The table below lists maximum gap near the Fermi level and maximum atomic spin moment for 6 point defects in crystals that contain sulfur, all calculated with LDA in GPAW. The crystal structures had been relaxed with r2SCAN before these calculations.

```
crystal     crystal structure                            defect  max. gap near the Fermi level (eV)  max. spin moment of an atom (μB)
MnS                      R-3m  H interstitial, cell of 29 atoms                               0.290                             3.978
BeS               zinc blende        Ge-doped, cell of 54 atoms                               1.134                             0.286
Li2In2SeS3                 C2                           16.7% P                               1.028                             0.273
SiS2                    I-42d        Li-doped, cell of 24 atoms                               1.520                             0.256
Mg3TeSeS                 Imm2        As-doped, cell of 30 atoms                               1.435                             0.240
MgS                  wurtzite      Mg vacancy, cell of 35 atoms                               2.830                             0.227
```

A larger maximum gap near the Fermi level goes, on the whole, with a smaller maximum atomic spin moment. Against the trend, Ge-doped BeS combines a larger maximum gap near the Fermi level than Li2In2SeS3 with 16.7% P (1.134 eV versus 1.028 eV) with a larger maximum atomic spin moment (0.286 μB versus 0.273 μB). The Mg vacancy in MgS shows the largest maximum gap near the Fermi level in the table (2.830 eV), while the H interstitial in MnS shows the smallest (0.290 eV).